Calculated values: minimum optical phonon frequency, lattice parameter a and density of crystals of space group P3m1 that contain oxygen

We calculated the minimum optical phonon frequency, lattice parameter a and density of 13 crystals of space group P3m1 that contain oxygen with r2SCAN in the unnamed code. The table collects the results. The mean atomic mass is not computed but derived from the chemical formula.

| crystal | mean atomic mass (u) | min. optical phonon at Γ (cm⁻¹) | a (Å) | density (g/cm³) |
|---|---|---|---|---|
| SrCeO3 | 55.1 | 113.4 | 3.8432 | 5.97 |
| LaScO3 | 46.4 | 130.1 | 3.6954 | 5.54 |
| ZnCdO2 | 52.4 | 25.1 | 3.3805 | 6.26 |
| Zn2CdO3 | 48.5 | 28.3 | 3.3234 | 6.12 |
| Mg2ZnCdO4 | 36.3 | 55.9 | 3.3197 | 4.69 |
| CaZn5O6 | 38.6 | 27.8 | 3.3101 | 5.07 |
| MgZnHgO3 | 56.4 | 23.5 | 3.3000 | 6.99 |
| Zn3CdO4 | 46.6 | 43.6 | 3.2983 | 6.04 |
| MgZn3O4 | 35.6 | 74.2 | 3.2473 | 5.00 |
| ZnGeO2 | 42.5 | 60.6 | 3.2096 | 4.64 |
| ZnCuO2 | 40.2 | 79.2 | 3.1890 | 5.80 |
| AlAgO2 | 41.7 | -41.2 | 2.8648 | 6.48 |
| AuBO2 | 59.9 | -209.2 | 2.7277 | 10.09 |

The crystals with a higher density mostly have a lower minimum optical phonon frequency. One exception is SrCeO3, whose density (5.97 g/cm³) is higher than that of Mg2ZnCdO4 (4.69 g/cm³) while its minimum optical phonon frequency (113.4 cm⁻¹) is higher than that of Mg2ZnCdO4 (55.9 cm⁻¹). LaScO3 and ZnGeO2 also run counter to the trend, with density values of 5.54 g/cm³ and 4.64 g/cm³ but minimum optical phonon frequency values of 130.1 cm⁻¹ and 60.6 cm⁻¹, respectively, i.e., a higher density but a higher minimum optical phonon frequency for LaScO3. Imaginary frequencies are listed as negative values. Their presence shows that the structure is unstable in the given form.